**Formation energy, volume per atom, elastic constant C44 and elastic constant C12 of crystals of four elements**

I run MACE-MPA-0 calculations in MACE for 12 crystals of four elements, and the table shows the resulting formation energy, volume per atom, elastic constant C44 and elastic constant C12.

| crystal | formation energy (eV/atom) | volume per atom (Å³) | C44 (GPa) | C12 (GPa) |
|---|---|---|---|---|
| Cu2Ag3PdSn2 (R3m) | -0.0013 | 17.3 | 7 | 84.00 |
| Mg2Fe3Co3C2 (P-4m2) | -0.0376 | 11.0 | 71 | 97.94 |
| Ga2InB2P5 (I-4m2) | -0.1172 | 17.6 | 43 | 35.93 |
| GaNi4CuSe8 (F-43m) | -0.3070 | 19.2 | 34 | 60.22 |
| SmGa2FeNi (I-4m2) | -0.4016 | 17.3 | 21 | 42.02 |
| HfGaNi2As (I4mm) | -0.4754 | 14.7 | 50 | 134.49 |
| GaCd2AgSe4 (I-42m) | -0.5538 | 28.0 | 20 | 37.53 |
| TiAlCuPt (F-43m) | -0.7092 | 14.6 | 97 | 160.14 |
| Li2ZnSnS4 (I-4) | -0.9093 | 21.8 | 31 | 25.74 |
| ZrTi5CrN7 (I4mm) | -1.5428 | 10.0 | 93 | 183.34 |
| HfGe2SnO6 (P4/m) | -1.8726 | 12.9 | 63 | 129.42 |
| K2Si2Pb2O7 (P-3) | -2.2734 | 17.4 | 13 | 39.22 |

The elastic constant C44 is highest for TiAlCuPt, at 97 GPa, and lowest for Cu2Ag3PdSn2, at 7 GPa. Crystals with a higher elastic constant C44 mostly have a smaller volume per atom, though not without exception. Against this tendency, Li2ZnSnS4 has a higher elastic constant C44 than Cu2Ag3PdSn2 (31 GPa against 7 GPa) and yet a larger volume per atom (21.8 Å³ against 17.3 Å³).